Calculated outward shift of the neighbours, maximum shift of a host atom and defect formation energy of germanium vacancies

We calculate outward shift of the neighbours, maximum shift of a host atom and defect formation energy for 8 germanium vacancies with PBEsol, using GPAW, and list them below.

```
crystal  crystal structure                                                               defect  mean outward shift of neighbours (Å)  max. shift of a host atom (Å)  defect formation energy (eV)
GeO2                  Pnnm  Ge vacancy, −1% biaxial strain in the (100) plane, cell of 23 atoms                                  0.05                           0.07                          11.7
GeC                    R3m                           Ge vacancy (site 4 of 5), cell of 29 atoms                                  0.16                           0.17                           7.2
Ge2SeS                  Cm                           Ge vacancy (site 2 of 2), cell of 35 atoms                                  0.08                           0.23                           0.6
SiGe3                P-6m2                           Ge vacancy (site 3 of 3), cell of 31 atoms                                 −0.32                           0.35                           2.1
Si7Ge5                  R3                           Ge vacancy (site 2 of 5), cell of 23 atoms                                 −0.40                           0.43                           3.2
SiGe2Sn                 Pm                           Ge vacancy (site 6 of 6), cell of 23 atoms                                 −0.35                           0.56                           1.5
SiGe2                 C2/m                           Ge vacancy (site 3 of 4), cell of 35 atoms                                 −0.58                           2.11                           2.6
SiGe                  Imm2                           Ge vacancy (site 2 of 5), cell of 29 atoms                                 −0.63                           2.23                           2.8
```

Of all entries, the Ge vacancy in SiGe shows the smallest outward shift of the neighbours, −0.63 Å, and the Ge vacancy in GeC the largest outward shift of the neighbours, 0.16 Å. Across the table, outward shifts of the neighbours and maximum shifts of a host atom mostly move in opposite directions. Compare the Ge vacancy in GeC with the Ge vacancy in GeO2: the outward shift of the neighbours of the Ge vacancy in GeC is larger at 0.16 Å (against 0.05 Å), but its maximum shift of a host atom of 0.17 Å is larger than the 0.07 Å of the Ge vacancy in GeO2. The 5 crystals that contain silicon have a mean outward shift of the neighbours of −0.46 Å, the rest 0.10 Å. The defects are neutral. Their energies refer to atoms exchanged with the pure elements.